This table lists the distance to the site's neighbours and change in volume per atom of 6 point defects in crystals that contain oxygen. We calculate all values with SevenNet-l3i5 in SevenNet.

| crystal | crystal structure | defect | mean distance to neighbours (Å) | change in volume (%) |
|---|---|---|---|---|
| MgZn3Cd4O8 | Pm | 25% Ga | 1.937 | -3.566 |
| ScAl3O6 | R3 | Co-doped, cell of 40 atoms | 2.059 | -0.956 |
| NbFeO4 | Cmmm | F-doped, cell of 36 atoms | 2.228 | 1.326 |
| RuO2 | P4_2/mnm | P-doped, cell of 24 atoms | 2.168 | 2.874 |
| Mg3ZnO4 | Cmmm | 8.33% Sb, −1% biaxial strain in the (001) plane | 2.294 | 4.425 |
| LiNbO2 | P6_3/mmc | Br-doped, cell of 32 atoms | 3.031 | 35.669 |

The table's largest change in volume per atom belongs to Br-doped LiNbO2 (35.669 %), its smallest to MgZn3Cd4O8 with 25% Ga (-3.566 %). In most cases, a crystal whose change in volume per atom is larger also has a larger distance to the site's neighbours. The tendency does not hold for P-doped RuO2 and F-doped NbFeO4. Although P-doped RuO2 has a larger change in volume per atom (2.874 %, against 1.326 % for F-doped NbFeO4), its distance to the site's neighbours of 2.168 Å is smaller than the 2.228 Å of F-doped NbFeO4.